# Point defects in crystals that contain sulfur: maximum shift of a host atom, outward shift of the neighbours and defect formation energy

What follows is a table of maximum shift of a host atom, outward shift of the neighbours and defect formation energy for 17 point defects in crystals that contain sulfur, all of it calculated with SevenNet-l3i5+D3(BJ) in SevenNet 0.13.0.

| crystal | crystal structure | defect | max. shift of a host atom (Å) | mean outward shift of neighbours (Å) | defect formation energy (eV) |
|---|---|---|---|---|---|
| SnS2 | CdI2 type | Sn vacancy, +1.6% biaxial strain in the (0001) plane, cell of 26 atoms | 0.82 | −0.29 | 3.61 |
| Cd6Se5S | R3 | Se vacancy (site 2 of 3), cell of 23 atoms | 0.81 | −0.41 | 2.74 |
| Cd3SeS2 | P3m1 | Se vacancy, cell of 23 atoms | 0.63 | −0.39 | 2.73 |
| W2Se3S | Pmn2_1 | S-on-W antisite (next to 6 Se), cell of 24 atoms | 0.43 | 0.04 | 3.07 |
| Mg3HgSe2S2 | Pmm2 | Se-on-Hg antisite, cell of 32 atoms | 0.40 | −0.10 | 1.42 |
| HfSeS | – | S vacancy, sheet, cell of 35 atoms | 0.38 | 0.38 | 3.04 |
| Zn3HgS4 | P-4m2 | Hg vacancy, +1.2% biaxial strain in the (001) plane, cell of 31 atoms | 0.31 | −0.31 | 2.00 |
| W2Mo2Se7S | P3m1 | S-on-W antisite (site 2 of 2), cell of 36 atoms | 0.28 | 0.13 | 3.43 |
| BaPt2S3 | P4_12_12 | Pt vacancy, cell of 23 atoms | 0.26 | 0.04 | 1.54 |
| Hf2TiS6 | P-3m1 | S vacancy (site 2 of 3), cell of 35 atoms | 0.25 | 0.25 | 2.36 |
| ZrHfS4 | P-3m1 | S vacancy (next to 3 Hf), +1.5% biaxial strain in the (0001) plane, cell of 23 atoms | 0.18 | 0.18 | 3.78 |
| WMoSe3S | P3m1 | S-on-W antisite, cell of 24 atoms | 0.17 | 0.06 | 4.46 |
| CeSO | P3m1 | S vacancy (site 3 of 3), cell of 35 atoms | 0.14 | 0.09 | 2.35 |
| W4Se5S3 | Cm | S vacancy (site 1 of 3), cell of 23 atoms | 0.12 | 0.02 | 3.14 |
| Mo2TeSeS2 | P3m1 | Mo vacancy (next to 3 S and 3 Se), cell of 23 atoms | 0.10 | −0.03 | 4.20 |
| GeSeS | I2_12_12_1 | Se-on-S antisite, cell of 36 atoms | 0.07 | 0.06 | 0.30 |
| KInS2 | R-3m | In-on-K antisite, cell of 28 atoms | 0.02 | −0.01 | 2.07 |

I looked for a link between the outward shift of the neighbours and the defect formation energy in these crystals and did not find a clear one. On average, the defect formation energy is 4.03 eV for the 3 crystals that contain molybdenum and 2.44 eV for the rest. All defects here are neutral, and I give their energies for atoms exchanged with the pure elements.